Using SevenNet with SevenNet-l3i5, the distance to the site's neighbours and substitution energy of 8 bromine-doped crystals that contain sulfur were calculated, and they are listed in the following table.

```
crystal,crystal structure,defect,mean distance to neighbours (Å),substitution energy (eV)
GeBi2Te2S2,–,"Br-doped, sheet, cell of 28 atoms",3.1772,-0.043
GaInSeS,–,"Br-doped, sheet, cell of 36 atoms",2.8044,-0.176
LiGaS2,P-3m1,"Br-doped, cell of 36 atoms",2.7955,-0.352
CdS2,Pa-3,"Br-doped, cell of 24 atoms",2.7788,0.066
MgZnS2,P-4m2,"Br-doped, +1.5% biaxial strain in the (001) plane, cell of 32 atoms",2.6869,0.508
Nb2BiSbS4,P-3m1,"Br-doped, cell of 32 atoms",2.6620,0.753
ZnS,wurtzite,"Br-doped, cell of 36 atoms",2.6462,0.335
NiPS,P2_13,"Br-doped, cell of 24 atoms",2.3906,1.049
```

The substitution energy of Br-doped NiPS, 1.049 eV, is the highest value in the table, and that of Br-doped LiGaS2, -0.352 eV, is the lowest. Crystals with a larger distance to the site's neighbours mostly have a lower substitution energy. Br-doped GeBi2Te2S2 and Br-doped LiGaS2 break the pattern. The distance to the site's neighbours is 3.1772 Å for Br-doped GeBi2Te2S2 and 2.7955 Å for Br-doped LiGaS2, yet the substitution energy of Br-doped GeBi2Te2S2, -0.043 eV, is higher than the -0.352 eV of Br-doped LiGaS2. The defect energies are for neutral defects, with atoms exchanged with the pure elements.